Calculations with PBEsol in GPAW 26.7.0 give the volume per atom, Drude plasma energy, density and c-axis product of resistivity and mean free path shown here. The set holds 13 crystals of space group P4/mmm.

| crystal | volume per atom (Å³) | Drude plasma energy (eV) | density (g/cm³) | c-axis product of resistivity and mean free path (×10⁻¹⁶ Ω m²) |
|---|---|---|---|---|
| IrRu | 13.662 | 10.0 | 17.82 | 4.06 |
| NiRu | 11.924 | 7.5 | 11.12 | 4.46 |
| AlIn | 21.007 | 11.9 | 5.60 | 5.01 |
| CuPt3 | 14.191 | 7.0 | 18.98 | 6.14 |
| CoPt | 12.985 | 7.0 | 16.24 | 6.81 |
| AlGaNi2 | 11.870 | 7.2 | 7.49 | 7.62 |
| AuPt | 16.125 | 6.9 | 20.19 | 9.21 |
| TiAl2W | 15.415 | 5.0 | 7.69 | 9.81 |
| ZrAl | 18.749 | 5.4 | 5.23 | 12.59 |
| NiRuGe2 | 13.019 | 5.3 | 9.73 | 13.77 |
| Ti2AlRu | 14.905 | 3.6 | 6.23 | 15.31 |
| Al2Mo | 18.744 | 3.8 | 4.43 | 16.06 |
| WMoSi4 | 13.362 | 2.6 | 8.12 | 41.11 |

Look at c-axis product of resistivity and mean free path and Drude plasma energy side by side. A larger c-axis product of resistivity and mean free path usually comes with a lower Drude plasma energy. AlGaNi2 goes against this. Its c-axis product of resistivity and mean free path is larger than that of CuPt3, 7.62 ×10⁻¹⁶ Ω m² against 6.14 ×10⁻¹⁶ Ω m². Yet its Drude plasma energy is higher: 7.2 eV against 7.0 eV. AlIn has the highest Drude plasma energy in the table, at 11.9 eV. WMoSi4 has the lowest Drude plasma energy, at 2.6 eV.